For 7 crystals of space group C2/c, the table reports the densities as calculated with LDA in VASP. The mean atomic mass listed here derives from the formula and needs no calculation.

| crystal | mean atomic mass (u) | density (g/cm³) |
|---|---|---|
| Al | 26.98 | 2.64 |
| SrC2 | 37.21 | 3.43 |
| CuO | 39.77 | 6.51 |
| BaC2 | 53.78 | 4.04 |
| BeSe2 | 55.65 | 5.13 |
| AgO | 61.93 | 7.49 |
| As | 74.92 | 6.50 |

The table places AgO at the top in density with 7.49 g/cm³ and Al at the bottom with 2.64 g/cm³. Crystals with a higher mean atomic mass tend to have a higher density as well, though not in every case. BeSe2 runs against this trend. Its mean atomic mass is higher than that of CuO (55.65 u against 39.77 u), yet its density is lower (5.13 g/cm³ against 6.51 g/cm³). The atoms of BeSe2 weigh more on average than those of CuO, but they also occupy more space (18.01 Å³ against 10.15 Å³ per atom). This makes BeSe2 the less dense crystal.

LDA tends to give slightly smaller volumes than measurement, and correspondingly slightly higher densities.